This section reports calculated values of the substitution energy and change in volume per atom for 14 chlorine-doped crystals. All calculations were carried out in UPET at the PET-OMat-S+D3(BJ) level.

| crystal | crystal structure | defect | substitution energy (eV) | change in volume (%) |
|---|---|---|---|---|
| TiSn2Se5S | P3m1 | Cl-doped, cell of 36 atoms | -0.958 | -0.5 |
| Sb2Te2S | R3m | Cl-doped, cell of 35 atoms | -0.863 | 1.6 |
| SnSeS | P3m1 | Cl-doped, cell of 24 atoms | -0.550 | 0.6 |
| CdSe | zinc blende | Cl-doped, cell of 32 atoms | -0.393 | 0.6 |
| CsK3Br4 | Im-3m | Cl-doped, cell of 32 atoms | -0.367 | -0.8 |
| Hf3SeS5 | P3m1 | Cl-doped, cell of 36 atoms | -0.362 | -0.6 |
| ZrHf2Se3S3 | P3m1 | Cl-doped, cell of 36 atoms | -0.239 | -0.2 |
| Se | P3_121 | Cl-doped, −2.25% biaxial strain in the (0001) plane, cell of 27 atoms | -0.172 | 0.4 |
| CdS | wurtzite | Cl-doped, cell of 36 atoms | -0.102 | 0.8 |
| Mo2Se3S | Pmn2_1 | Cl-doped, cell of 24 atoms | 0.020 | -0.4 |
| WSeS | P3m1 | Cl-doped, cell of 36 atoms | 0.303 | -0.3 |
| Mo2SeS3 | P3m1 | Cl-doped, cell of 24 atoms | 0.500 | 0.5 |
| Zn2SeS | P6_3mc | Cl-doped, cell of 32 atoms | 0.735 | 1.3 |
| W4SeS7 | P3m1 | Cl-doped, cell of 36 atoms | 0.809 | 0.2 |

Within this set, the substitution energy shows no evident dependence on the change in volume per atom. Among the entries, Cl-doped Sb2Te2S has the largest change in volume per atom, at 1.6 %, and Cl-doped CsK3Br4 has the smallest change in volume per atom, at -0.8 %. The defect energies are given for neutral defects, with atoms exchanged with the pure elements.